## Calculated transverse speed of sound and shear modulus of crystals that contain oxygen

The table below listed the transverse speed of sound and shear modulus of 19 crystals that contain oxygen, all calculated with PBEsol in the unnamed plane-wave code.

| crystal | structure | transverse speed of sound (km/s) | shear modulus (GPa) |
|---|---|---|---|
| Ca4P2O | I4/mmm | 4.2 | 46.9 |
| LaScO3 | P-6m2 | 3.0 | 37.1 |
| HfO2 | Pca2_1 | 3.3 | 114.1 |
| NaLaSn2O6 | P4/mmm | 3.6 | 79.7 |
| Mg2TiO4 | spinel | 4.8 | 82.3 |
| BaScAlB2O7 | R3 | 2.7 | 21.6 |
| Ca3HgO4 | P4/mmm | 3.2 | 61.0 |
| Sr2MnAlO5F | Pmmm | 4.6 | 113.8 |
| SnO2 | I-42d | 1.2 | 5.7 |
| Ca3TaO4 | Pm-3m | 3.8 | 89.9 |
| NiO | R-3m | 3.3 | 76.2 |
| MgPbO3 | R3c | 3.0 | 67.7 |
| Cs4AgAu3O4 | Fmm2 | 1.2 | 9.7 |
| ScAlO3 | cubic perovskite | 5.7 | 138.2 |
| MgZn3SiSnO8 | R3m | 3.1 | 54.2 |
| LuV4AgO12 | P-1 | 2.3 | 22.8 |
| In2CuO4 | spinel | 2.4 | 38.9 |
| HfTi2WO8 | Pmm2 | 2.7 | 33.1 |
| HfSiSn2O8 | Cmmm | 3.9 | 109.9 |

When the crystals were compared by shear modulus and by transverse speed of sound, a higher shear modulus was mostly matched by a higher transverse speed of sound. Comparing HfO2 with Ca4P2O gave a counterexample. The shear modulus of HfO2, 114.1 GPa, was higher than that of Ca4P2O, 46.9 GPa, whereas its transverse speed of sound, 3.3 km/s, was lower than the 4.2 km/s found for Ca4P2O. Taking only the 3 crystals that contain aluminium, we obtained a mean transverse speed of sound of 4.3 km/s, compared with 3.1 km/s for all others. Whether all of these crystals can actually be made was not settled by the calculations, and some of them exist only on paper.